**Maximum zone-centre phonon frequency without LO shift and band gap of crystals that contain iodine**

Here we list maximum zone-centre phonon frequency without LO shift and band gap for 11 crystals that contain iodine. The calculations used optB88-vdW and were run in CP2K.

```
crystal           max. phonon at Γ, no LO shift (cm⁻¹)  band gap (eV)
ScPbAsI2 (P-6m2)                                 289.2            0.8
CsRbIBr (P4/mmm)                                  94.0            3.7
CsSnI2Br (Pmmm)                                  110.5            1.7
La2I3Cl3 (Amm2)                                  212.6            1.9
InPbAsI2 (P-6m2)                                 237.9            0.0
Ge3I4Br2 (P-3m1)                                 188.2            1.0
PbBiAsI2 (P-6m2)                                 170.2            0.0
Pb3I5Br (P3m1)                                   124.9            2.1
CsRbICl (P4mm)                                    98.2            4.0
KScI2N2 (P4/mbm)                                1772.4            0.0
CsGeI2Br (Pmmm)                                  132.5            1.7
```

For the 4 crystals that contain caesium, the band gap averages 2.8 eV. For the remaining crystals it averages 0.8 eV. As a rule of thumb, a larger band gap comes with a lower maximum zone-centre phonon frequency without LO shift in this table. Some crystals do not follow it. ScPbAsI2 is an exception. Its band gap is larger than that of PbBiAsI2 (0.8 eV against 0.0 eV). Yet its maximum zone-centre phonon frequency without LO shift is higher: 289.2 cm⁻¹ against 170.2 cm⁻¹.